Table of surface energy and mean nearest-neighbour distance for films with (10-10) faces

Listed below are 11 films with (10-10) faces. For each, the surface energy and mean nearest-neighbour distance were calculated with PET-OMat-S+D3(BJ), using UPET 0.3.1.

| crystal | crystal structure | film | surface energy (J/m²) | mean nearest-neighbour distance (Å) |
|---|---|---|---|---|
| NaLaTe2(10-10) | R-3m | 6.6 Å | 0.707 | 3.058 |
| GaSb(10-10) | wurtzite | 3.8 Å | 0.537 | 2.641 |
| CdSe(10-10) | wurtzite | 14.9 Å | 0.409 | 2.622 |
| GaAs(10-10) | wurtzite | 10.4 Å | 0.715 | 2.435 |
| AlAs(10-10) | wurtzite | 10.4 Å | 0.869 | 2.424 |
| Mg2Zn3SnSe3S3(10-10) | P31m | 12.1 Å | 0.434 | 2.417 |
| InN(10-10) | wurtzite | 12.4 Å | 1.502 | 2.127 |
| Sc2InN3(10-10) | P-3m1 | 8.4 Å | 3.191 | 2.095 |
| HfSiC2(10-10) | P6_3mc | 11.7 Å | 1.422 | 1.922 |
| ZnO(10-10) | wurtzite | 8.4 Å | 1.161 | 1.920 |
| InCuO2(10-10) | R-3m | 4.8 Å | 1.551 | 1.879 |

Among these crystals, the mean nearest-neighbour distance is largest for NaLaTe2(10-10) (3.058 Å). It is smallest for InCuO2(10-10) (1.879 Å). In most cases, the crystal with the larger mean nearest-neighbour distance has the lower surface energy. Some pairs break this pattern. Against the trend, the surface energy of NaLaTe2(10-10) is higher than that of CdSe(10-10), at 0.707 J/m² against 0.409 J/m². This holds although the mean nearest-neighbour distance of NaLaTe2(10-10) is larger, at 3.058 Å against 2.622 Å. InN(10-10) and Sc2InN3(10-10) have nearly the same mean nearest-neighbour distance, at 2.127 Å and 2.095 Å. Their values of the surface energy differ clearly, at 1.502 J/m² and 3.191 J/m².